### Films that contain lithium and their ionisation energy, electron affinity and band gap

Below you'll find 7 films that contain lithium with their ionisation energy, electron affinity and band gap. These are calculated values. The method was vdW-DF-C09, run in SIESTA 5.4.2. I took structures that had already been relaxed with PBEsol.

```
crystal          crystal structure    film  ionisation energy (eV)  electron affinity (eV)  band gap (eV)
LiIO3(10-10)                  P6_3  14.0 Å                   6.356                     2.9          3.442
LiTaO3(11-20)                  R3c   5.1 Å                   6.334                     2.5          3.881
LiHC2O2(010)                   P-1   4.7 Å                   6.130                     3.3          2.783
Li3Al2GaO6(010)               C2/m   8.5 Å                   6.129                     2.7          3.413
Li4TaAlO6(010)                Amm2  10.3 Å                   5.187                     2.0          3.202
RbLiSe(100)                 P4/nmm  16.0 Å                   3.782                     1.5          2.237
Li6SbAs(10-10)                R-3m   6.5 Å                   3.152                     2.6          0.546
```

Crystals with a larger band gap mostly have a higher ionisation energy as well. It is a tendency, not a strict rule. LiTaO3(11-20) is one case that doesn't fit. Its band gap of 3.881 eV is larger than the 3.442 eV of LiIO3(10-10). Its ionisation energy of 6.334 eV is lower than the 6.356 eV of LiIO3(10-10). The band gap of LiTaO3(11-20) is the largest here, 3.881 eV. The band gap of Li6SbAs(10-10) is the smallest, 0.546 eV.